Calculated densities of states near the Fermi level for a set of crystals that contain germanium

Tabulated are calculated densities of states near the Fermi level (PBEsol, VASP 6.6.1) for 8 crystals that contain germanium. The mean atomic mass requires no calculation beyond the formula.

```
crystal     structure  DOS within 0.2 eV of the Fermi level (states/eV per atom)  mean atomic mass (u)
MgTlGe         P6_3mc                                                       0.44                 100.4
InAu4Ge            R3                                                       0.34                 162.6
Si3GeC             Cm                                                       0.05                  33.8
Ge5Sn3           P3m1                                                       0.16                  89.9
SiGe2C           P3m1                                                       0.18                  46.3
W2MoSi3Ge3         Cm                                                       0.15                  85.1
ScInGeTe4       I-4m2                                                       0.39                 106.1
Si3GeSn4          R3m                                                       0.21                  79.0
```

Crystals with a higher mean atomic mass mostly have a higher density of states near the Fermi level as well. The trend does not hold for InAu4Ge and MgTlGe: with a higher mean atomic mass (162.6 u against 100.4 u), InAu4Ge has a lower density of states near the Fermi level (0.34 states/eV per atom against 0.44 states/eV per atom).

Ge5Sn3 and Si3GeSn4 also deviate, since Ge5Sn3 has the higher mean atomic mass (89.9 u vs. 79.0 u) but the lower density of states near the Fermi level (0.16 states/eV per atom vs. 0.21 states/eV per atom). The mean density of states near the Fermi level is 0.15 states/eV per atom for the 4 crystals that contain silicon and 0.33 states/eV per atom for all others.